For 20 crystals of space group Cm, this entry gives formation energies as obtained from PBE calculations in VASP. Mean atomic masses in the table come directly from the formulas, not from the calculations.

\begin{tabular}{lrr}
\hline
crystal & formation energy (eV/atom) & mean atomic mass (u) \\
\hline
Ga2InAs3 & -0.280 & 79.8 \\
TiTa2CN2 & -0.902 & 75.0 \\
Pt3Ir5Si8 & -0.734 & 110.7 \\
Al2Ga4SbAs2P3 & -0.368 & 58.1 \\
ZrTaNbN3 & -1.292 & 67.9 \\
Al2GaIn2As4P & -0.354 & 68.4 \\
Zn3PbTe2SeS & -0.456 & 96.2 \\
AlIn2Sb2As & -0.162 & 95.8 \\
Na3LiTa2Nb2O12 & -2.484 & 40.8 \\
Co5Pt3Si8 & -0.609 & 69.0 \\
Y4S5O & -2.286 & 53.2 \\
MnZnCd2Te4 & -0.361 & 106.9 \\
CrRe7Ge14 & 0.029 & 107.8 \\
Bi3As & 0.017 & 175.5 \\
Al6SbAsP4 & -0.483 & 40.2 \\
Ti3NbSi8 & -0.527 & 38.4 \\
YAl3PN3 & -1.148 & 30.4 \\
MnAuSi & -0.020 & 93.3 \\
ZnGeO3 & -1.413 & 37.2 \\
TaNb2Bi3 & 0.393 & 165.6 \\
\hline
\end{tabular}

Of the crystals listed, TaNb2Bi3 has the highest formation energy, 0.393 eV/atom, and Na3LiTa2Nb2O12 the lowest, -2.484 eV/atom. A higher formation energy goes, on the whole, with a higher mean atomic mass. Compared with Pt3Ir5Si8, Al2GaIn2As4P has a higher formation energy, -0.354 eV/atom against -0.734 eV/atom. Even so, its mean atomic mass of 68.4 u is lower than that of Pt3Ir5Si8, 110.7 u. Among the 3 crystals that contain oxygen, the formation energy averages -2.061 eV/atom. The remaining crystals average -0.427 eV/atom.